Here we turn to 10 oxygen-doped crystals, whose distance to the site's neighbours and maximum gap near the Fermi level were calculated with PBE. All calculations were made in VASP 6.6.1, and the table below sets out the results.

```
crystal  crystal structure                                                                 defect  mean distance to neighbours (Å)  max. gap near the Fermi level (eV)
CsCl             CsCl type                                              O-doped, cell of 32 atoms                             3.54                                3.45
Al2PN                   Cm  O-doped, −2.25% biaxial strain in the (10-10) plane, cell of 32 atoms                             2.03                                0.21
B2PN                    Cm                                              O-doped, cell of 24 atoms                             1.99                                0.57
ScGaN2                R-3m                                              O-doped, cell of 28 atoms                             2.27                                1.61
Al3As2N              I-4m2                                              O-doped, cell of 30 atoms                             2.21                                0.49
GaN            zinc blende                                              O-doped, cell of 32 atoms                             2.06                                1.30
Si3N4                I-43d                                              O-doped, cell of 28 atoms                             1.84                                3.62
Hf3N4                I-43d                                              O-doped, cell of 28 atoms                             2.48                                1.14
HfSi2N4                 Cc                                              O-doped, cell of 28 atoms                             1.80                                1.66
GaAlN2                  Cm                                              O-doped, cell of 36 atoms                             2.01                                2.44
```

One looks in vain here for a clear link between the distance to the site's neighbours and the maximum gap near the Fermi level. The distance to the site's neighbours of O-doped B2PN (1.99 Å) is close to that of O-doped GaAlN2 (2.01 Å). Their maximum gap near the Fermi level, however, differs clearly, 0.57 eV against 2.44 eV. Of all the crystals in the table, O-doped Si3N4 has the largest maximum gap near the Fermi level, 3.62 eV, and O-doped Al2PN the smallest, 0.21 eV.